**Films with (111) faces, calculated density of states near the Fermi level and net spin moment per atom**

This table holds calculated density of states near the Fermi level and net spin moment per atom of 9 films with (111) faces. Method: LDA, program: SIESTA 5.4.2. Structures had been relaxed with PBEsol before these calculations.

```
crystal          crystal structure                     film  DOS within 0.2 eV of the Fermi level (states/eV per atom)  net moment per atom (μB)
Ni3Pt(111)              Cu3Au type                    6.2 Å                                                        1.9                      0.61
CoPt3(111)                       –  11 Å, Co at the surface                                                        1.5                      0.69
Fe2Co3Pt15(111)                  –  11 Å, Fe at the surface                                                        1.4                      0.80
Zn2Co3Pt15(111)                  –  11 Å, Zn at the surface                                                        1.4                      0.40
MnNi3(111)              Cu3Au type                    4.0 Å                                                        1.4                      1.34
Ni2Ag3Pt3(111)                   –   9 Å, Pt at the surface                                                        1.3                      0.16
TiAg3(111)              Cu3Au type                    4.7 Å                                                        1.2                      0.33
Co(111)                        fcc                   14.0 Å                                                        1.1                      1.63
FeNi3(111)              Cu3Au type                    6.0 Å                                                        1.0                      1.19
```

Ni3Pt(111) has the highest density of states near the Fermi level in the table, 1.9 states/eV per atom, and FeNi3(111) the lowest, 1.0 states/eV per atom. Between the net spin moment per atom and the density of states near the Fermi level of these crystals no clear connection appears.